### Density and volume per atom computed for a set of crystals with the hcp structure

We report the density and volume per atom of 14 crystals with the hcp structure. All values were computed with PBEsol+D3 in GPAW 26.7.0.

```json
[
  {"crystal": "Pb", "density (g/cm³)": 11.93, "volume per atom (Å³)": 28.83},
  {"crystal": "In", "density (g/cm³)": 7.60, "volume per atom (Å³)": 25.10},
  {"crystal": "Zr", "density (g/cm³)": 6.98, "volume per atom (Å³)": 21.71},
  {"crystal": "Hf", "density (g/cm³)": 14.02, "volume per atom (Å³)": 21.14},
  {"crystal": "Au", "density (g/cm³)": 19.46, "volume per atom (Å³)": 16.81},
  {"crystal": "Ag", "density (g/cm³)": 11.10, "volume per atom (Å³)": 16.14},
  {"crystal": "Ti", "density (g/cm³)": 4.96, "volume per atom (Å³)": 16.04},
  {"crystal": "Pt", "density (g/cm³)": 22.02, "volume per atom (Å³)": 14.71},
  {"crystal": "Pd", "density (g/cm³)": 12.42, "volume per atom (Å³)": 14.23},
  {"crystal": "Ir", "density (g/cm³)": 23.11, "volume per atom (Å³)": 13.81},
  {"crystal": "Rh", "density (g/cm³)": 12.77, "volume per atom (Å³)": 13.38},
  {"crystal": "Ru", "density (g/cm³)": 12.90, "volume per atom (Å³)": 13.01},
  {"crystal": "Cu", "density (g/cm³)": 9.59, "volume per atom (Å³)": 11.00},
  {"crystal": "Co", "density (g/cm³)": 9.65, "volume per atom (Å³)": 10.14}
]
```

Among these crystals, the density is highest for Ir (23.11 g/cm³). It is lowest for Ti (4.96 g/cm³). Knowing the density of a crystal here does not indicate its volume per atom in any clear way. Each density is computed from the mean atomic mass and the volume per atom. The mass, in u, is divided by the volume, in Å³. Multiplication by 1.6605 then yields g/cm³.